Listed here are 7 crystals of space group Cm together with their band gap, effective hole mass and mean nearest-neighbour distance. The values were computed with PBEsol in the unnamed code.

```
crystal        band gap (eV)  hole mass (mₑ)  mean nearest-neighbour distance (Å)
Si3Ge11                 0.33           0.077                                2.414
Ga3In4AsP6              0.73           0.133                                2.428
MgZnHgTe3               0.62           0.162                                2.711
Zn3In3As2PTe3           0.32           0.385                                2.490
Si5SnC6                 0.81           0.517                                1.896
ZrTiPb2O6               2.73           0.521                                2.011
Sc2In4O9                1.79           1.222                                2.121
```

In general, the band gap is larger where the effective hole mass is larger. Compared with Ga3In4AsP6, Zn3In3As2PTe3 has a larger effective hole mass, 0.385 mₑ against 0.133 mₑ. Its band gap, however, is smaller: 0.32 eV against 0.73 eV. The largest band gap in the table is that of ZrTiPb2O6, at 2.73 eV, and the smallest is that of Zn3In3As2PTe3, at 0.32 eV. With an effective hole mass of 0.517 mₑ, Si5SnC6 is close to ZrTiPb2O6 (0.521 mₑ). The band gap of the two is nonetheless quite different, 0.81 eV for Si5SnC6 and 2.73 eV for ZrTiPb2O6.

Band gaps from PBEsol generally come out smaller than experiment.